We consider 14 crystals of two elements. Their maximum atomic spin moments were calculated with VASP at the rVV10 level and are listed below. All structures were first relaxed with PBEsol, and the calculations were then performed on them. Unlike the other columns, the mean atomic mass is not calculated but taken from the formula.

| crystal | mean atomic mass (u) | max. spin moment of an atom (μB) |
|---|---|---|
| TiCo2 (P6_3/mmc) | 55.24 | 0.5 |
| TiFe2 (P6_3/mmc) | 53.19 | 0.9 |
| FeGe (P2_13) | 64.24 | 1.1 |
| LaCo5 (P6/mmm) | 72.26 | 1.4 |
| FeTe (NiAs type) | 91.72 | 1.5 |
| CoNi2 (P-3m1) | 58.77 | 1.6 |
| FeW3 (Fm-3m) | 151.84 | 1.7 |
| AlCo (P-3m1) | 42.96 | 1.8 |
| TiCo (P-3m1) | 53.40 | 1.8 |
| CoGe (P-3m1) | 65.78 | 1.8 |
| Co4Pt5 (I4/mmm) | 134.57 | 1.8 |
| MnAl (P4/mmm) | 40.96 | 2.2 |
| FeNi (P4/mmm) | 57.27 | 2.5 |
| Fe3Pd (Fm-3m) | 68.49 | 2.8 |

The maximum atomic spin moment is largest for Fe3Pd, at 2.8 μB, and smallest for TiCo2, at 0.5 μB. Sorting the crystals by mean atomic mass gives no recognizable order in the maximum atomic spin moment. Of the crystals in the table, 3 contain titanium. Their mean maximum atomic spin moment is 1.1 μB, and that of the others 1.8 μB.